## Band gap on the k-point mesh, maximum atomic spin moment and volume per atom of crystals of four elements

We calculate the band gap on the k-point mesh, maximum atomic spin moment and volume per atom of 9 crystals of four elements with PBE+U, running VASP 6.6.1, and collect the results in this table. A gap below 0.1 eV counts as zero.

```
crystal             gap on the k-point mesh (eV)  max. spin moment of an atom (μB)  volume per atom (Å³)
Mn3NiSi2O8 (Imma)                           1.83                              4.63                  10.8
LiCdFeF6 (P-31c)                            4.00                              4.42                  12.7
FeTeO3F (P2_1/c)                            2.63                              4.33                  13.9
Rb2Fe2As2O7 (Imm2)                          2.75                              4.18                  20.4
SrLuFe4O7 (Cc)                              1.70                              4.17                  13.7
Sr3MnO4F (Cc)                               1.50                              3.71                  15.4
RbTaMn3O9 (P-6c2)                           0.44                              3.15                  17.3
Ca3CoNiO6 (R-3c)                            1.33                              1.77                  11.5
SrCaNi4O8 (Pmmn)                            0.00                              1.49                  12.1
```

Mn3NiSi2O8 shows the smallest volume per atom (10.8 Å³), while Rb2Fe2As2O7 shows the largest (20.4 Å³). Knowing the band gap on the k-point mesh of a crystal here tells little about its volume per atom.